# Densities of states near the Fermi level of crystals that contain silicon

The table lists the densities of states near the Fermi level of 7 crystals that contain silicon, calculated with PBEsol in FLEUR. The crystal structures used here had previously been relaxed with LDA. The mean atomic mass listed in the table is obtained from the formula and does not depend on the calculations.

| crystal | structure | DOS within 0.2 eV of the Fermi level (states/eV per atom) | mean atomic mass (u) |
|---|---|---|---|
| TaWSi | Cmcm | 0.52 | 130.96 |
| ZrTi3Si4 | Pmm2 | 0.45 | 43.40 |
| ZrTiW2Si4 | Pmm2 | 0.41 | 77.39 |
| Ni3PtSi4 | R3 | 0.37 | 60.44 |
| TiSi2 | Fddd | 0.36 | 34.68 |
| Ni4Si3Ge | R3 | 0.33 | 48.96 |
| TiSi2 | Cmcm | 0.26 | 34.68 |

A higher mean atomic mass is, for most entries, accompanied by a higher density of states near the Fermi level. Compared with ZrTi3Si4, Ni3PtSi4 combines a higher mean atomic mass (60.44 u versus 43.40 u) with a lower density of states near the Fermi level (0.37 states/eV per atom versus 0.45 states/eV per atom), contrary to the tendency stated above. With 0.52 states/eV per atom, TaWSi has the highest density of states near the Fermi level of all entries, whereas the density of states near the Fermi level of TiSi2 (Cmcm), 0.26 states/eV per atom, is the lowest.